None of the values in this table are measured. The lattice parameter c, Young's modulus, Poisson's ratio and elastic constant C13 of these 7 crystals of space group I-4m2 come from EAM calculations carried out in LAMMPS.

```
crystal	c (Å)	Young's modulus (GPa)	Poisson's ratio	C13 (GPa)
FeCoPd2	7.5169	146.8	0.370	168.43
FeCo2Ni	7.0630	152.4	0.342	147.96
Ni2AuPd	7.6800	99.8	0.384	128.01
FeCoNi2	7.0459	167.3	0.326	144.60
AlCu2Pt	7.2980	99.6	0.370	117.55
NiCu2Ag	7.5410	56.9	0.415	105.70
FeCoPt2	7.3047	160.4	0.384	210.72
```

The highest elastic constant C13 in the table belongs to FeCoPt2, at 210.72 GPa, and the lowest to NiCu2Ag, at 105.70 GPa. As a rule, the crystals with a higher Young's modulus also have a higher elastic constant C13, though the rule is not strict. A counterexample is FeCoNi2, which has a higher Young's modulus than FeCoPd2 (167.3 GPa against 146.8 GPa) and still an elastic constant C13 that is lower (144.60 GPa against 168.43 GPa).